I calculated the mean nearest-neighbour distance, electron affinity and band gap of 14 films with (11-20) faces with PBE+D3, using CP2K, and the values are collected in the table below.

| crystal | crystal structure | film | mean nearest-neighbour distance (Å) | electron affinity (eV) | band gap (eV) |
|---|---|---|---|---|---|
| CdPbS2(11-20) | R-3m | 6.0 Å | 2.6167 | 4.1 | 0.50 |
| Ga2In2SbAsN2(11-20) | – | 8 Å, Sb at the surface | 2.1225 | 4.4 | 0.43 |
| Ga2AsN(11-20) | R3m | 5.5 Å | 2.0659 | 4.6 | 0.34 |
| GaInAsN(11-20) | – | 8 Å, As at the surface | 2.1019 | 4.5 | 0.55 |
| GaInSbP(11-20) | R3m | 6.4 Å | 2.4938 | 4.5 | 0.43 |
| Ge2SnPb(11-20) | P3m1 | 8.9 Å | 2.7156 | 4.3 | 0.20 |
| Zn3SeS2(11-20) | P3m1 | 5.8 Å | 2.3148 | 3.5 | 2.29 |
| Ga2In2AsPN2(11-20) | – | 8 Å, P at the surface | 2.0892 | 4.7 | 0.60 |
| LaLuO3(11-20) | P3m1 | 3.8 Å | 2.1540 | 1.6 | 2.86 |
| HgCdTe2(11-20) | P3m1 | 6.9 Å | 2.8089 | 3.8 | 1.42 |
| CdHgSeS(11-20) | R3m | 8.6 Å | 2.5478 | 4.6 | 1.09 |
| Si2GeSnC2(11-20) | P3m1 | 3.5 Å | 1.9298 | 4.0 | 0.53 |
| InSb(11-20) | wurtzite | 4.7 Å | 2.8217 | 3.6 | 1.38 |
| BaGeF6(11-20) | R-3m | 11.2 Å | 1.9609 | 3.6 | 5.39 |

Of all the crystals here, InSb(11-20) has the largest mean nearest-neighbour distance, 2.8217 Å, and Si2GeSnC2(11-20) the smallest mean nearest-neighbour distance, 1.9298 Å. I looked for a trend between mean nearest-neighbour distance and electron affinity, but the values look scattered.